# Computed surface energy and mean nearest-neighbour distance of films that contain thorium

The table lists the surface energy and mean nearest-neighbour distance of 8 films that contain thorium, which we calculate with PBEsol in the unnamed plane-wave code.

<table>
<tr><th>crystal</th><th>crystal structure</th><th>film</th><th>surface energy (J/m²)</th><th>mean nearest-neighbour distance (Å)</th></tr>
<tr><td>ThS2(001)</td><td>Pnma</td><td>4.3 Å</td><td>0.3</td><td>2.76</td></tr>
<tr><td>Th2Al(101)</td><td>I4/mcm</td><td>4.5 Å</td><td>1.4</td><td>3.06</td></tr>
<tr><td>ThCo2As2(100)</td><td>P4/nmm</td><td>6.2 Å</td><td>1.6</td><td>2.42</td></tr>
<tr><td>ThInNi(10-10)</td><td>P-62m</td><td>6.3 Å</td><td>1.6</td><td>2.73</td></tr>
<tr><td>ThRh2(10-10)</td><td>P6_3/mmc</td><td>12.1 Å</td><td>1.8</td><td>2.67</td></tr>
<tr><td>ThCu2Si2(100)</td><td>I4/mmm</td><td>6.1 Å</td><td>1.9</td><td>2.49</td></tr>
<tr><td>ThMn2Ge2(100)</td><td>I4/mmm</td><td>6.0 Å</td><td>2.0</td><td>2.50</td></tr>
<tr><td>ThWB4(010)</td><td>Cmmm</td><td>4.8 Å</td><td>2.7</td><td>2.04</td></tr>
</table>

A higher surface energy tends to go with a smaller mean nearest-neighbour distance in this set. ThMn2Ge2(100) and ThCo2As2(100) run against this tendency: ThMn2Ge2(100) has the higher surface energy of the two (2.0 J/m² against 1.6 J/m²), yet its mean nearest-neighbour distance, 2.50 Å, is larger than that of ThCo2As2(100), 2.42 Å. The surface energy ranges from 0.3 J/m² for ThS2(001) to 2.7 J/m² for ThWB4(010).